### Computed volume per atom and formation energy, crystals that contain lanthanum

I used UPET 0.3.1 with PET-OMAD-S to calculate the volume per atom and formation energy of the 12 crystals that contain lanthanum in this table. The mean atomic mass in the table is not a calculated result. It follows from the formula.

```
crystal              mean atomic mass (u)  volume per atom (Å³)  formation energy (eV/atom)
La2ZnAgSb4 (P-4m2)                  117.3                25.189                      −0.708
La4PTe3 (Pm-3m)                     121.2                31.152                      −1.398
LaSc2 (cubic Laves)                  76.3                29.280                       0.303
LaSc2AlN4 (P2/m)                     39.0                12.469                      −1.345
LaMg2 (cubic Laves)                  62.5                27.311                      −0.124
NaLiLa2Se4 (P4/mmm)                  78.0                26.777                      −1.607
La8Te (P-62m)                       137.7                33.970                      −0.369
La2H2C (I-4m2)                       58.4                25.011                      −0.050
LaAg3Si2 (P6/mmm)                    86.4                18.946                      −0.202
LaGa2Pd (Cmmm)                       96.2                20.735                      −0.756
LaSn2 (Cmmm)                        125.4                27.490                      −0.695
LaPb3Te4 (Pm-3m)                    158.9                33.750                      −0.626
```

The mean atomic mass and the formation energy do not appear to be related in any clear way here.